# Calculated values of change in volume per atom, distance to the site's neighbours and substitution energy, vanadium-doped crystals

This table collects calculated change in volume per atom, distance to the site's neighbours and substitution energy for 7 vanadium-doped crystals. The calculations used r2SCAN+rVV10 and were carried out in the unnamed code.

| crystal | crystal structure | defect | change in volume (%) | mean distance to neighbours (Å) | substitution energy (eV) |
|---|---|---|---|---|---|
| IrO2 | P4_2/mnm | V-doped, cell of 24 atoms | -0.790 | 1.94 | -5.053 |
| WB2 | P6_3/mmc | V-doped, cell of 48 atoms | -0.583 | 2.30 | -1.383 |
| CdSiP2 | I-42d | V-doped, cell of 40 atoms | -0.767 | 2.44 | 0.513 |
| CoSi | P2_13 | V-doped, cell of 32 atoms | 2.070 | 2.55 | 1.234 |
| MoTe2 | P6_3/mmc | V-doped, cell of 24 atoms | -0.148 | 2.68 | 0.024 |
| SrTiO3 | I4/mcm | V-doped, cell of 40 atoms | -1.700 | 2.70 | 5.296 |
| Nb2W | P-3m1 | V-doped, +1% biaxial strain in the (0001) plane, cell of 27 atoms | -0.295 | 2.81 | 0.368 |

No consistent trend links the change in volume per atom to the distance to the site's neighbours across these crystals.

The defects are neutral, and their energies are for atoms exchanged with the pure elements.